This table holds outward shift of the neighbours and defect formation energy of 8 point defects in crystals that contain gallium. Each value is a PBE result from VASP.

```
crystal       crystal structure                                                       defect  mean outward shift of neighbours (Å)  defect formation energy (eV)
Mg2AlGa3O8                   Cm            Mg-on-Ga antisite (4-fold site), cell of 28 atoms                                   0.1                          0.19
ScAlGaN3                   P3m1                                 Ga vacancy, cell of 23 atoms                                   0.1                          5.28
AlGaPN                      R3m                                  P vacancy, cell of 27 atoms                                  −0.2                          1.66
Al2Ga3InN6                 P3m1            In-on-Ga antisite (site 2 of 3), cell of 36 atoms                                   0.2                          1.43
Al3Ga2Sb2As3                 Cm  Al-on-Sb antisite (next to 3 Al and 1 Ga), cell of 30 atoms                                  −0.1                          2.11
GaAuO2                 P6_3/mmc                                 Au vacancy, cell of 31 atoms                                   0.1                          0.04
Ga2InN3                    P3m1                   In vacancy (site 1 of 2), cell of 35 atoms                                   0.1                          5.64
CaGa2P2                P6_3/mmc                           Ga-on-P antisite, cell of 30 atoms                                   0.1                          2.02
```

In this table, outward shift of the neighbours and defect formation energy show no clear relation. Of the crystals listed, 4 contain nitrogen. For them the defect formation energy averages 3.50 eV. The remaining crystals average 1.09 eV. Of all entries, the In vacancy in Ga2InN3 shows the highest defect formation energy (5.64 eV) and the Au vacancy in GaAuO2 the lowest (0.04 eV). All defects here are neutral, and atoms are exchanged with the pure elements.